# Computed volume per atom, degree of spin polarisation near the Fermi level and formation energy of selected crystals of space group P2/m

Calculations with PBEsol in VASP 6.6.1 were carried out for 10 crystals of space group P2/m, and the resulting volume per atom, degree of spin polarisation near the Fermi level and formation energy are collected below.

```
crystal,volume per atom (Å³),degree of spin polarisation (%),formation energy (eV/atom)
MnCoSb4,20.2,36.15,-0.12
Li2TiNiS4,15.2,22.54,-1.09
ZrTi2VN4,9.8,1.43,-1.71
VPtTe4,24.9,47.32,-0.29
Co4PdPt2Ru,12.7,33.60,0.08
MnFePd3Pt3,14.3,2.34,-0.21
FeCoNiPt,12.0,55.34,-0.06
Ni2Pt,12.1,59.33,-0.05
MnFeB8,7.1,9.52,-0.28
CoCuAg2,13.9,66.44,0.33
```

Values of the formation energy range from -1.71 eV/atom for ZrTi2VN4 to 0.33 eV/atom for CoCuAg2. Crystals with a higher degree of spin polarisation near the Fermi level tend to have a higher formation energy as well, though not without exceptions.

One departure from this is found for Li2TiNiS4 compared with MnFePd3Pt3. The degree of spin polarisation near the Fermi level is higher for Li2TiNiS4 (22.54 % against 2.34 %), but the formation energy is lower (-1.09 eV/atom against -0.21 eV/atom). Among the 4 crystals that contain cobalt, the formation energy averages 0.06 eV/atom, against -0.60 eV/atom among the others.